Table: change in volume per atom and distance to the site's neighbours of point defects in crystals that contain zinc

Entries: 9 point defects in crystals that contain zinc. Columns: change in volume per atom and distance to the site's neighbours, as calculated with PET-OMat-S in UPET 0.3.1.

| crystal | crystal structure | defect | change in volume (%) | mean distance to neighbours (Å) |
|---|---|---|---|---|
| Zn5CdO6 | P3m1 | Ag-doped, cell of 48 atoms | 1.2 | 2.2647 |
| InGaZnO4 | R3m | Se-doped, cell of 28 atoms | 0.2 | 2.1683 |
| Zn3GaInO6 | R3m | Ge-doped, cell of 44 atoms | -1.3 | 2.0107 |
| Mg5ZnO6 | C2/m | 16.7% N | 1.8 | 2.1708 |
| Mg6ZnO7 | R-3m | 4.76% N | 0.7 | 2.1322 |
| ZnSnO3 | R-3 | Ga-doped, cell of 40 atoms | -0.6 | 2.0861 |
| Zn2BeS3 | P3m1 | 12.5% In | 2.4 | 2.4798 |
| ZnCd2SeS2 | P3m1 | In-doped, cell of 24 atoms | 2.9 | 2.6548 |
| ZnO | wurtzite | 25% N | -0.4 | 1.9954 |

As a rule, though not without exceptions, a crystal with a larger change in volume per atom also has a larger distance to the site's neighbours. Mg5ZnO6 with 16.7% N and Ag-doped Zn5CdO6 run against this: Mg5ZnO6 with 16.7% N has the larger change in volume per atom (1.8 % against 1.2 %), yet its distance to the site's neighbours is smaller, 2.1708 Å against 2.2647 Å.